Below are volume per atom, formation energy and density of 8 crystals of space group Cmme. All values come from SevenNet-0 calculations in SevenNet.

\begin{tabular}{lrrr}
\hline
crystal & volume per atom (Å³) & formation energy (eV/atom) & density (g/cm³) \\
\hline
InAuS & 30.230 & -0.1136 & 6.30 \\
ScGeSbTe4 & 30.911 & -0.4188 & 5.75 \\
InCuO & 17.571 & -0.5253 & 6.12 \\
CaAgO2 & 13.750 & -1.5683 & 5.43 \\
InAuSe & 33.689 & -0.1047 & 6.42 \\
InCu3O2 & 15.534 & -0.4754 & 6.01 \\
ZnCdCu2F8 & 12.034 & -1.8182 & 5.25 \\
Y3TaO7 & 13.246 & -3.1821 & 6.38 \\
\hline
\end{tabular}

Crystals with a larger volume per atom mostly have a higher formation energy. The trend does not hold for ScGeSbTe4 and InAuS. With 30.911 Å³ against 30.230 Å³, the volume per atom of ScGeSbTe4 is larger, while its formation energy, -0.4188 eV/atom against -0.1136 eV/atom, is lower. The mean volume per atom is 15.025 Å³ for the 4 crystals that contain oxygen and 26.716 Å³ for the remainder. InAuSe has the largest volume per atom in the table, 33.689 Å³. The smallest volume per atom, 12.034 Å³, belongs to ZnCdCu2F8.